Below are bulk modulus, shear modulus and elastic constant C33 of 8 crystals of space group R3m, all computed with MACE-MPA-0 in MACE.

| crystal | bulk modulus (GPa) | shear modulus (GPa) | C33 (GPa) |
|---|---|---|---|
| Lu4CoNiPt2Sb4 | 107.59 | 51.4 | 175.14 |
| HfTaAl4C5 | 219.16 | 117.3 | 345.19 |
| YInSeO | 50.87 | 24.5 | 71.13 |
| Si5Ge3Sn2 | 70.59 | 31.9 | 134.19 |
| BaHfS2 | 50.23 | 7.1 | 112.99 |
| LuYBiSb | 56.44 | 32.1 | 84.46 |
| GeSn2C | 73.43 | 25.0 | 118.64 |
| Cu4SiP10 | 76.16 | 35.6 | 156.56 |

The shear modulus is highest for HfTaAl4C5, at 117.3 GPa, and lowest for BaHfS2, at 7.1 GPa. Crystals with a higher shear modulus mostly have a higher bulk modulus as well. Against this tendency, the shear modulus of LuYBiSb exceeds that of GeSn2C (32.1 GPa against 25.0 GPa), while its bulk modulus is lower: 56.44 GPa against 73.43 GPa.